Results for films with (110) faces: surface energy and mean nearest-neighbour distance

Using UPET 0.3.1 at the PET-MAD-S 1.6 level, we calculated the surface energy and mean nearest-neighbour distance of 9 films with (110) faces. The results are tabulated below.

| crystal | crystal structure | film | surface energy (J/m²) | mean nearest-neighbour distance (Å) |
|---|---|---|---|---|
| Mo(110) | bcc | 13.4 Å | 3.016 | 2.670 |
| SnS2(110) | I-42d | 11.7 Å | 0.612 | 2.364 |
| MoB(110) | I4_1/amd | 4.4 Å | 2.789 | 2.013 |
| PbTe(110) | rock salt | 11.4 Å | 0.427 | 3.159 |
| LaZn(110) | CsCl type | 13.3 Å | 0.835 | 3.171 |
| HgSe(110) | zinc blende | 4.4 Å | 0.181 | 2.586 |
| CaCdAu2(110) | Heusler | 4.9 Å | 0.695 | 2.907 |
| Sc2CN(110) | P4/mmm | 9.2 Å | 1.444 | 2.226 |
| TiO2(110) | C2/m | 7.1 Å | 0.727 | 1.817 |

Of the crystals listed, LaZn(110) has the largest mean nearest-neighbour distance (3.171 Å) and TiO2(110) the smallest (1.817 Å). No clear trend links the surface energy to the mean nearest-neighbour distance across this set.